### Crystals that contain oxygen and their density and formation energy

The table lists 12 crystals that contain oxygen. For each, it gives the density and formation energy. All values were calculated with r2SCAN+D3(BJ) in the unnamed code.

| crystal | structure | density (g/cm³) | formation energy (eV/atom) |
|---|---|---|---|
| Na2Al3AgO6 | C2/c | 4.7 | -2.5730 |
| WSiO5 | I4mm | 4.8 | -2.3375 |
| SbBr3O | C2/m | 5.0 | -0.8351 |
| ZrW2O8 | P-3m1 | 5.5 | -2.6466 |
| ScGa3O6 | R-3 | 5.8 | -2.5263 |
| Sr2ZrPdO6 | Fm-3m | 6.0 | -2.6672 |
| SiSn3O8 | C2/m | 6.6 | -2.1021 |
| Ta3NbO10 | Pm | 6.8 | -3.0175 |
| Zr3HfO8 | Pm-3m | 7.4 | -3.7483 |
| LaAl2BiO6 | P4/nbm | 7.7 | -2.9792 |
| LaHf2CuO6 | P4/mmm | 8.1 | -3.0879 |
| HfO2 | fluorite | 10.9 | -3.7636 |

Compare the formation energy with the density. Crystals with a higher formation energy mostly have a lower density. This is a tendency, not a rule. SiSn3O8 and Na2Al3AgO6 break this trend. SiSn3O8 has the higher formation energy of the two, -2.1021 eV/atom against -2.5730 eV/atom. Yet its density is higher: 6.6 g/cm³ against 4.7 g/cm³. Zr3HfO8 and HfO2 are close in formation energy, with -3.7483 eV/atom and -3.7636 eV/atom. They differ clearly in density. The values are 7.4 g/cm³ and 10.9 g/cm³. Calculations like these leave one question open. Can each crystal actually be made? They do not say, and some crystals here are only predicted.